Calculations with PBEsol in the unnamed code have given us the lattice parameters a of 9 crystals with the cubic perovskite structure, which are set out in the table below. No calculation stands behind the mean atomic mass, which we obtained from the formula of each crystal.

```
crystal  mean atomic mass (u)  a (Å)
SrMnO3                     38   3.78
SrTiO3                     37   3.89
KMgF3                      24   3.99
KCoF3                      31   4.03
ZrZnO3                     41   4.07
SrHfO3                     63   4.11
SrZrO3                     45   4.13
KCdF3                      42   4.38
RbCdF3                     51   4.41
```

Of all the entries, RbCdF3 shows the largest lattice parameter a, namely 4.41 Å, and SrMnO3 the smallest, namely 3.78 Å. In most cases, the crystals whose lattice parameter a is larger are also those whose mean atomic mass is higher. Against this trend, KMgF3 combines a larger lattice parameter a than SrMnO3 (3.99 Å versus 3.78 Å) with a mean atomic mass that is lower (24 u versus 38 u). Another pair that departs from the tendency is KCdF3 and SrHfO3. Although the lattice parameter a of KCdF3 is larger, at 4.38 Å compared with 4.11 Å, its mean atomic mass is lower, with 42 u against 63 u for SrHfO3. The 5 crystals that contain oxygen have a mean lattice parameter a of 4.00 Å, against 4.20 Å for the remaining ones. The mean atomic mass of SrHfO3 and of SrZrO3 differs clearly (63 u and 45 u) even though their lattice parameter a is nearly identical (4.11 Å and 4.13 Å). The values SrTiO3 3.89 Å, SrZrO3 4.13 Å, SrHfO3 4.11 Å, where one element is replaced by the next one down its group, show no steady trend in the lattice parameter a.